## Calculated substitution energy and gap between filled and empty levels for point defects in crystals that contain niobium

The table below lists the calculated substitution energy and gap between filled and empty levels of 9 point defects in crystals that contain niobium. All values were obtained with r2SCAN in VASP.

```
crystal    crystal structure                      defect  substitution energy (eV)  gap between filled and empty levels (eV)
LaNbO4                  C2/c   Y-doped, cell of 24 atoms                    -0.012                                       4.2
Li3NbS4                P-43m  Cu-doped, cell of 32 atoms                     1.653                                       2.4
KLiNb2O6                  C2  Ti-doped, cell of 30 atoms                     1.246                                       1.7
LiNbO2              P6_3/mmc   V-doped, cell of 32 atoms                     0.349                                       1.5
KNbO3                   P4mm   S-doped, cell of 40 atoms                     4.309                                       1.3
Mg3Nb6O11              P-3m1  As-doped, cell of 40 atoms                     6.368                                       0.0
NbP                   I4_1md  Ti-doped, cell of 36 atoms                    -0.089                                       0.0
NaLiNb2O6                 R3   H-doped, cell of 40 atoms                     4.964                                       0.0
Nb2AsP                    Cm  Hf-doped, cell of 24 atoms                    -0.254                                       0.0
```

In this table, the substitution energy and the gap between filled and empty levels show no clear relation to each other. The defects considered here are neutral, and their energies refer to atoms exchanged with the pure elements.